The table covers 13 crystals of space group Imma that contain fluorine. Their band gap on the k-point mesh and lattice parameter b were obtained from calculations with PBE+U in VASP. Gaps under 0.1 eV are given as zero.

| crystal | gap on the k-point mesh (eV) | b (Å) |
|---|---|---|
| KMn3F7 | 2.80 | 11.26 |
| Li2MnInF7 | 2.41 | 10.83 |
| Ni3AgF7 | 2.54 | 10.69 |
| K2MgCrF7 | 4.03 | 10.65 |
| GaCoAg2F7 | 1.50 | 10.46 |
| Na2MnCuF7 | 0.00 | 10.25 |
| CsInFeF6 | 2.05 | 7.96 |
| CsVCdF6 | 2.62 | 7.87 |
| CsMnCoF5 | 1.74 | 7.81 |
| RbGaFeF6 | 2.83 | 7.53 |
| CsFeNiF6 | 3.22 | 7.49 |
| RbZnCoF6 | 1.38 | 7.49 |
| KCrNiF6 | 3.80 | 7.37 |

The largest lattice parameter b belongs to KMn3F7 and the smallest lattice parameter b to KCrNiF6. Band gap on the k-point mesh and lattice parameter b show no consistent trend with respect to each other here.